Distance to the site's neighbours and change in volume per atom for a set of point defects in crystals that contain oxygen

Consider 9 point defects in crystals that contain oxygen. For each of them, distance to the site's neighbours and change in volume per atom were calculated with PBEsol+U, using SIESTA, and the results are collected in the table.

| crystal | crystal structure | defect | mean distance to neighbours (Å) | change in volume (%) |
|---|---|---|---|---|
| InCuO2 | P6_3/mmc | Pb-doped, cell of 32 atoms | 2.3295 | 2.27 |
| Li4H3BrO3 | P2_1/m | 12.5% Co | 2.1265 | -1.04 |
| ZrHf3O8 | P-42m | Sc-doped, cell of 24 atoms | 2.0781 | 0.00 |
| NiMoO4 | P2/c | Cu-doped, cell of 24 atoms | 2.0641 | 0.61 |
| TiO2 | I4_1/amd | In-doped, +2.4% biaxial strain in the (001) plane, cell of 24 atoms | 2.0345 | 3.69 |
| RhAgO2 | R-3m | 14.3% Mn | 1.9907 | -0.18 |
| CsCuO2 | Cmcm | 25% Zn | 1.9085 | 0.62 |
| LaCuO2 | R-3m | Zn-doped, cell of 32 atoms | 1.8711 | 0.61 |
| Mg2SnO4 | spinel | V-doped, cell of 28 atoms | 1.8377 | -2.18 |

Within this table, change in volume per atom and distance to the site's neighbours show no clear relation. Reading down the column, Pb-doped InCuO2 has the largest distance to the site's neighbours, 2.3295 Å, and V-doped Mg2SnO4 the smallest, 1.8377 Å.